### Crystals of space group Immm: calculated mean nearest-neighbour distance and density

Using SevenNet at the SevenNet-0 level, I obtained the mean nearest-neighbour distance and density for 9 crystals of space group Immm, as tabulated below. The mean atomic mass in the table is not a result of the calculations but follows directly from each formula.

| crystal | mean nearest-neighbour distance (Å) | density (g/cm³) | mean atomic mass (u) |
|---|---|---|---|
| Ca2MgF6 | 2.24 | 3.17 | 24 |
| MoB4 | 1.93 | 5.30 | 28 |
| Co2NiSi6 | 2.32 | 4.90 | 38 |
| Sc3In2N5 | 2.28 | 5.96 | 43 |
| Sr2MnO3 | 2.21 | 4.91 | 46 |
| Sc3IrC4 | 1.89 | 6.60 | 47 |
| HfMo2N3 | 2.15 | 10.80 | 69 |
| AlW2N3 | 2.02 | 12.61 | 73 |
| Pt2Mo | 2.74 | 17.37 | 162 |

At the upper end of the density values lies Pt2Mo with 17.37 g/cm³. At the lower end lies Ca2MgF6 with 3.17 g/cm³. In general, the mean atomic mass is higher where the density is higher, although the trend is not strict.

An exception is found for MoB4 and Co2NiSi6: the density of MoB4 is higher (5.30 g/cm³ against 4.90 g/cm³), yet its mean atomic mass is lower (28 u against 38 u). For Co2NiSi6, the volume per atom is 13.0 Å³, compared with 8.7 Å³ for MoB4. As density is mean atomic mass over volume per atom, this larger volume explains why Co2NiSi6 is the less dense crystal even though its atoms are heavier. Averaged over the 3 crystals that contain molybdenum, the density is 11.16 g/cm³. The remaining crystals average 6.36 g/cm³.